Crystals of space group Pm-3m that contain oxygen: calculated lattice parameter a, elastic constant C44 and elastic constant C11

The table lists the lattice parameter a, elastic constant C44 and elastic constant C11 of 11 crystals of space group Pm-3m that contain oxygen, as calculated with PBEsol in the unnamed plane-wave code.

```
crystal  a (Å)  C44 (GPa)  C11 (GPa)
Ba3GaO   5.348       16.9         62
Y3ScO    4.801       52.0         90
Sr3SnO   5.092       41.4         97
Mg3SnO   4.348       53.0        133
La3SnO   4.990       35.9        139
Y3InO    4.720       52.7        161
Y3AlO    4.674       54.5        170
Y3GaO    4.642       48.6        177
Ca3TaO4  4.612       71.9        320
WO       4.100       84.0        595
VO       3.873      122.3        623
```

Crystals with a higher elastic constant C44 tend to have a smaller lattice parameter a. The tendency does not hold for every pair. For Y3InO, the elastic constant C44 is higher than for Y3GaO (52.7 GPa and 48.6 GPa), but the lattice parameter a is larger (4.720 Å and 4.642 Å). The series Y3AlO 4.674 Å, Y3GaO 4.642 Å, Y3InO 4.720 Å exchanges one element for the next member of its group, but the lattice parameter a does not change monotonically along it. The lattice parameter a ranges from 3.873 Å for VO to 5.348 Å for Ba3GaO.